Computed surface energy and maximum atomic spin moment for films with (11-20) faces

This table lists the surface energy and maximum atomic spin moment of 9 films with (11-20) faces, calculated with PBE in Quantum ESPRESSO 7.5.

| crystal | crystal structure | film | surface energy (J/m²) | max. spin moment of an atom (μB) |
|---|---|---|---|---|
| MnCdSe2(11-20) | R3m | 4.3 Å | 0.27 | 4.176 |
| Mn2TeS(11-20) | R3m | 4.2 Å | 0.27 | 4.137 |
| MnCoPb(11-20) | P6_3/mmc | 9.0 Å | 0.39 | 3.498 |
| NiAs2O6(11-20) | P-31m | 7.3 Å | 0.98 | 1.541 |
| CrSb(11-20) | NiAs type | 6.0 Å | 1.07 | 3.284 |
| FePd(11-20) | R-3m | 4.1 Å | 1.69 | 3.008 |
| MgFeB4(11-20) | P6/mmm | 9.0 Å | 1.77 | 2.031 |
| FeNi2Pt(11-20) | P-6m2 | 7.9 Å | 1.98 | 3.004 |
| FeCo(11-20) | WC type | 8.7 Å | 1.98 | 2.928 |

On the whole, a higher surface energy goes along with a smaller maximum atomic spin moment in this table. Not every pair fits. The surface energy of FeNi2Pt(11-20) is higher than that of NiAs2O6(11-20) (1.98 J/m² against 0.98 J/m²), and still the maximum atomic spin moment of FeNi2Pt(11-20) is larger (3.004 μB against 1.541 μB).